**Computed elastic constant C12, elastic constant C44 and longitudinal speed of sound for crystals of two elements**

The table lists the elastic constant C12, elastic constant C44 and longitudinal speed of sound of 11 crystals of two elements, as calculated with MACE-MPA-0 in MACE.

| crystal | C12 (GPa) | C44 (GPa) | longitudinal speed of sound (km/s) |
|---|---|---|---|
| BaLi5 (P6/mmm) | 7.3 | 8.5 | 3.550 |
| HgSe (wurtzite) | 35.5 | 11.2 | 2.753 |
| CuBr (zinc blende) | 33.6 | 16.2 | 3.294 |
| LaPb3 (Cu3Au type) | 41.5 | 26.2 | 2.708 |
| AgAu (P4/mmm) | 72.5 | 37.5 | 3.132 |
| V7Ru (I4/mmm) | 198.2 | 53.1 | 6.564 |
| AlCu (NiAs type) | 81.5 | 54.2 | 5.857 |
| NbO2 (rutile) | 209.4 | 69.7 | 7.604 |
| CuPt8 (I4/mmm) | 175.6 | 84.1 | 4.074 |
| HfO2 (Pa-3) | 149.7 | 89.7 | 6.106 |
| CoRh (WC type) | 157.2 | 97.7 | 6.053 |

Where the elastic constant C12 is higher, the longitudinal speed of sound is usually higher too. An exception is seen for LaPb3 and BaLi5: LaPb3 has the higher elastic constant C12 of the two (41.5 GPa against 7.3 GPa), yet its longitudinal speed of sound is lower (2.708 km/s against 3.550 km/s). Of the listed crystals, NbO2 has the highest longitudinal speed of sound, at 7.604 km/s, and LaPb3 the lowest, at 2.708 km/s.